The table below lists ionisation energy, electron affinity and minimum direct gap for 10 films that contain nitrogen. All values were calculated with PBEsol+D3 in SIESTA. Before these calculations, the structures were relaxed with PBEsol.

| crystal | crystal structure | film | ionisation energy (eV) | electron affinity (eV) | minimum direct gap (eV) |
|---|---|---|---|---|---|
| Si2GeN4(010) | P2_1/m | 7.4 Å | 5.758 | 4.76 | 0.99 |
| AlB2N3(100) | I-4m2 | 8.1 Å | 5.420 | 3.94 | 1.48 |
| Si3N4(0001) | P6_3/m | 7.3 Å | 5.732 | 3.98 | 1.79 |
| GaIn3N4(11-20) | R3m | 8.6 Å | 5.064 | 4.57 | 0.52 |
| B10Sb2P3N5(11-20) | – | 7 Å, Sb at the surface | 4.396 | 4.04 | 0.73 |
| GaN(110) | zinc blende | 6.4 Å | 5.766 | 4.05 | 1.86 |
| MgSiN2(100) | Pna2_1 | 13.2 Å | 4.683 | 2.37 | 2.41 |
| B10As2P3N5(11-20) | – | 7 Å, As at the surface | 4.818 | 4.61 | 0.80 |
| ZnGeN2(100) | Pna2_1 | 13.6 Å | 5.435 | 4.26 | 1.18 |
| GaAlN2(11-20) | P3m1 | 9.4 Å | 5.820 | 3.43 | 2.39 |

The electron affinity of Si2GeN4(010) is the largest in the set (4.76 eV). The electron affinity of MgSiN2(100) is the smallest (2.37 eV). In most cases, a larger electron affinity goes with a smaller minimum direct gap. Si2GeN4(010) and GaIn3N4(11-20) do not fit. With 4.76 eV against 4.57 eV, Si2GeN4(010) has the larger electron affinity. Its minimum direct gap, 0.99 eV, is nonetheless larger than that of GaIn3N4(11-20), 0.52 eV. Compare also GaN(110) with AlB2N3(100). The electron affinity is larger for GaN(110) (4.05 eV) than for AlB2N3(100) (3.94 eV). The minimum direct gap does not follow. It is larger for GaN(110) (1.86 eV) than for AlB2N3(100) (1.48 eV). Compare Si3N4(0001) and B10Sb2P3N5(11-20). Electron affinity: 3.98 eV and 4.04 eV, almost equal. Minimum direct gap: 1.79 eV and 0.73 eV, clearly apart.